# Calculated densities of crystals of space group P3m1

The densities listed here for 9 crystals of space group P3m1 are calculated values (PET-OMAD-S, UPET). The mean atomic mass is taken from the formula, not computed.

<table>
<tr><th>crystal</th><th>mean atomic mass (u)</th><th>density (g/cm³)</th></tr>
<tr><td>NaLiSO</td><td>19.5</td><td>1.997</td></tr>
<tr><td>Ti3AlN4</td><td>28.3</td><td>4.088</td></tr>
<tr><td>Al2GaP2N</td><td>33.3</td><td>3.222</td></tr>
<tr><td>HfV5CN5</td><td>42.9</td><td>7.902</td></tr>
<tr><td>Sc3GaIn4N8</td><td>48.5</td><td>5.568</td></tr>
<tr><td>Zn5CdS6</td><td>52.6</td><td>4.350</td></tr>
<tr><td>HfAlCN</td><td>57.9</td><td>8.730</td></tr>
<tr><td>AlGa2SbAs2</td><td>73.0</td><td>4.917</td></tr>
<tr><td>TaWC2</td><td>97.2</td><td>12.224</td></tr>
</table>

The density ranges from 1.997 g/cm³ for NaLiSO to 12.224 g/cm³ for TaWC2. On the whole, the density is higher for crystals whose mean atomic mass is higher. The tendency fails for Zn5CdS6 compared with HfV5CN5. Its mean atomic mass is higher (52.6 u against 42.9 u), but its density is lower (4.350 g/cm³ against 7.902 g/cm³). Zn5CdS6 has the heavier atoms but is still the less dense of the two, because its atoms take up more room: 20.09 Å³ per atom against 9.02 Å³ for HfV5CN5. The 3 crystals that contain carbon have a mean density of 9.619 g/cm³, the others one of 4.024 g/cm³.

These results say nothing about whether every crystal listed can be made. Some have only been proposed on paper.